The table lists the elastic constant C12, Young's modulus and Fermi velocity of 7 elemental crystals, calculated with r2SCAN+rVV10 in the unnamed code.

| crystal | C12 (GPa) | Young's modulus (GPa) | mean Fermi velocity (×10⁵ m/s) |
|---|---|---|---|
| Ti (bcc) | 84 | 32 | 3.46 |
| Fe (bcc) | 153 | 186 | 4.48 |
| Mo (bcc) | 167 | 336 | 8.34 |
| Pd (fcc) | 180 | 127 | 2.94 |
| Co (fcc) | 183 | 295 | 5.47 |
| W (bcc) | 209 | 421 | 8.54 |
| Ir (fcc) | 256 | 618 | 8.22 |

Ordered by elastic constant C12, the crystals fall roughly into the same order of Young's modulus. The trend does not hold for Pd relative to Fe. The elastic constant C12 is higher for Pd (180 GPa) than for Fe (153 GPa), while the Young's modulus is lower for Pd (127 GPa) than for Fe (186 GPa). Among these crystals, the elastic constant C12 is highest for Ir (256 GPa) and lowest for Ti (84 GPa). Of the crystals listed, 4 have the bcc structure. Their elastic constant C12 averages 153 GPa, that of the others 206 GPa.